Density, band gap and volume per atom of crystals of space group C2/m that contain nitrogen

The rows hold 12 crystals of space group C2/m that contain nitrogen. Their density, band gap and volume per atom are calculated values, obtained with r2SCAN+D3(BJ)-ATM in the unnamed plane-wave code. Mean atomic mass comes from the formula alone, not from the calculations.

| crystal | density (g/cm³) | band gap (eV) | volume per atom (Å³) | mean atomic mass (u) |
|---|---|---|---|---|
| ZnCd2C3N6 | 4.7 | 2.73 | 12.2 | 34.2 |
| H4C9N2O | 1.7 | 1.73 | 9.7 | 9.8 |
| Y2ScInN4 | 6.2 | 1.33 | 13.2 | 49.2 |
| Sc4InN5 | 5.2 | 1.10 | 11.5 | 36.5 |
| Sc7InN8 | 4.9 | 0.83 | 11.5 | 33.8 |
| H4C9SN2 | 1.7 | 0.72 | 10.7 | 10.8 |
| Sc4AlN5 | 4.3 | 0.59 | 10.7 | 27.7 |
| YScGa6N8 | 6.6 | 0.27 | 10.4 | 41.5 |
| YGa6InN8 | 7.2 | 0.15 | 10.6 | 45.9 |
| H4SeC9N2 | 2.1 | 0.00 | 10.6 | 13.7 |
| Ba6NO3F2 | 5.9 | 0.00 | 21.5 | 77.0 |
| TeH4C9N2 | 2.5 | 0.00 | 11.0 | 16.7 |

Of the crystals, 4 contain hydrogen. Their mean density is 2.0 g/cm³, against 5.6 g/cm³ for the others. Where the density is higher, the mean atomic mass is mostly higher too. Exceptions exist. Take YScGa6N8: its density, 6.6 g/cm³, is higher than that of Ba6NO3F2, 5.9 g/cm³. Yet its mean atomic mass, 41.5 u, is lower than that of Ba6NO3F2, 77.0 u. Ba6NO3F2 is less dense than YScGa6N8, although its atoms are heavier. They take up more room: 21.5 Å³ per atom, against 10.4 Å³. Density is mean atomic mass over volume per atom, so this explains it fully. Some of these crystals exist only on paper. Calculations of this kind do not show which ones can be made.